# Electron affinity, ionisation energy and minimum direct gap for a set of films that contain scandium

Listed below are 12 films that contain scandium with their electron affinity, ionisation energy and minimum direct gap. These are calculated values, obtained with PBEsol in SIESTA 5.4.2. For the structures themselves, I relied on an earlier relaxation with r2SCAN.

```
crystal           crystal structure    film  electron affinity (eV)  ionisation energy (eV)  minimum direct gap (eV)
ScAl2GaO6(10-10)              P-3m1   5.4 Å                   4.135                    6.43                      2.3
YSc2AlInN5(010)                Imm2   6.9 Å                   2.904                    3.74                      0.8
Sc3Al2N5(100)                  C2/m   8.8 Å                   2.869                    3.77                      0.9
Sc2GeTe4(100)                 I-4m2   8.7 Å                   4.135                    4.68                      0.7
ScInO3(11-20)                  P3m1   8.4 Å                   3.715                    5.81                      2.1
Sc2AlIn3N6(010)                C2/m   9.6 Å                   3.363                    3.80                      0.4
ScInN2(11-20)                  P3m1   5.3 Å                   3.263                    4.17                      1.2
Sc2O3(100)                     C2/m  11.3 Å                   2.780                    6.46                      3.7
ScAlN2(010)                      Cm  15.2 Å                   1.598                    4.27                      2.7
ScGaN2(11-20)                  P3m1  10.1 Å                   2.192                    4.16                      2.0
MgScGaO4(11-20)                 R3m   4.9 Å                   2.284                    5.40                      3.2
YSc4N5(100)                    C2/m   9.3 Å                   2.958                    3.56                      0.6
```

The minimum direct gap ranges from 0.4 eV for Sc2AlIn3N6(010) to 3.7 eV for Sc2O3(100). There is a general tendency for the minimum direct gap to be larger where the ionisation energy is higher. This does not hold for Sc2GeTe4(100) and ScGaN2(11-20). The ionisation energy of Sc2GeTe4(100) is higher, at 4.68 eV against 4.16 eV, but its minimum direct gap is smaller, at 0.7 eV against 2.0 eV. Comparing ScAl2GaO6(10-10) with MgScGaO4(11-20) gives a further counterexample: the ionisation energy is 6.43 eV for ScAl2GaO6(10-10) and 5.40 eV for MgScGaO4(11-20), whereas the minimum direct gap is 2.3 eV for ScAl2GaO6(10-10) and 3.2 eV for MgScGaO4(11-20), so the minimum direct gap of ScAl2GaO6(10-10) is smaller despite its higher ionisation energy. Of the crystals in the table, 4 contain oxygen. Their mean minimum direct gap is 2.8 eV, while that of the others is 1.2 eV.